# Table of formation energy and minimum optical phonon frequency for crystals that contain aluminium

The table below lists the formation energy and minimum optical phonon frequency of 10 crystals that contain aluminium, which I calculated with PBEsol in Quantum ESPRESSO 7.5.

```
crystal      structure  formation energy (eV/atom)  min. optical phonon at Γ (cm⁻¹)
ZrAl2Ru          F-43m                     -0.5115                           160.29
AlNi2W         Heusler                     -0.1520                           154.52
HfAl2Ru          F-43m                     -0.4732                           149.42
AlB2AsP2         I-4m2                     -0.1771                           143.71
Al3SbP2           Imm2                     -0.3886                            82.69
Al5Pt           P4/mmm                     -0.3119                            62.18
Al2Ga2SbAs3      P-4m2                     -0.2695                            58.98
AlCdAsSe           R3m                     -0.4896                            48.28
AlSbP2            P3m1                     -0.0314                            38.24
YAlN2         I4_1/amd                     -1.3564                          -288.65
```

No crystal in the table exceeds AlSbP2 in formation energy (-0.0314 eV/atom), and none falls below YAlN2 (-1.3564 eV/atom). I see no clear relation between formation energy and minimum optical phonon frequency in this table.

A negative value in this phonon table stands for an imaginary frequency. Where one appears, I take it to mean that the structure is not stable as given.